We report the Fermi velocity and density of states near the Fermi level of 7 crystals of three elements. The values were obtained from PBE calculations in FLEUR MaX-R8.1. The crystal structures had been relaxed beforehand with a different method, LDA. The mean atomic mass in the table is not a result of the calculations. It follows directly from the chemical formula.

| crystal | mean Fermi velocity (×10⁵ m/s) | DOS within 0.2 eV of the Fermi level (states/eV per atom) | mean atomic mass (u) |
|---|---|---|---|
| NiCuRu2 (Cm) | 2.54 | 1.08 | 81 |
| Al2CoNi (P4/mmm) | 3.89 | 0.55 | 43 |
| CdSiSb2 (P3m1) | 4.14 | 0.43 | 96 |
| ZnHgS2 (R-3m) | 4.27 | 0.28 | 83 |
| HfWB2 (Amm2) | 5.00 | 0.17 | 96 |
| Ti2CN (R-3m) | 6.20 | 0.32 | 30 |
| In2SbP (Cm) | 8.36 | 0.41 | 96 |

On the whole, the Fermi velocity and the density of states near the Fermi level move in opposite directions, with a higher Fermi velocity mostly matching a lower density of states near the Fermi level. In2SbP and ZnHgS2 run against this tendency. In2SbP has the higher Fermi velocity of the two (8.36 ×10⁵ m/s against 4.27 ×10⁵ m/s), yet its density of states near the Fermi level is higher (0.41 states/eV per atom against 0.28 states/eV per atom). Of all crystals listed, In2SbP has the highest Fermi velocity (8.36 ×10⁵ m/s), while NiCuRu2 has the lowest Fermi velocity (2.54 ×10⁵ m/s).